**Films that contain indium: ionisation energy, band gap and electron affinity**

I ran PBE+D3(BJ) calculations in VASP for 8 films that contain indium. The table gives their ionisation energy, band gap and electron affinity. I took structures that had already been relaxed with r2SCAN.

```
crystal	crystal structure	film	ionisation energy (eV)	band gap (eV)	electron affinity (eV)
In2O3(0001)	R-3c	4.9 Å	5.482	1.2	4.315
InN(11-20)	wurtzite	7.1 Å	5.290	0.5	4.782
In5Sb2P3(11-20)	R3m	4.3 Å	5.114	1.5	3.635
AlGaInAs3(11-20)	P3m1	8.2 Å	5.084	1.2	3.917
AlInSbP(11-20)	R3m	6.5 Å	5.082	0.5	4.622
GaInAs2(11-20)	R3m	12.5 Å	4.856	0.7	4.123
AlGaIn4As6(010)	Cm	18.9 Å	4.798	0.5	4.283
AlGa2InSb4(11-20)	R3m	11.0 Å	4.591	0.6	4.002
```

For electron affinity, InN(11-20) is at the top with 4.782 eV. In5Sb2P3(11-20) is at the bottom with 3.635 eV. Band gap and electron affinity mostly move in opposite directions. Where the band gap is larger, the electron affinity is usually smaller. In2O3(0001) and AlGa2InSb4(11-20) go against this. In2O3(0001) has the larger band gap, 1.2 eV against 0.6 eV. Yet its electron affinity is larger, 4.315 eV against 4.002 eV.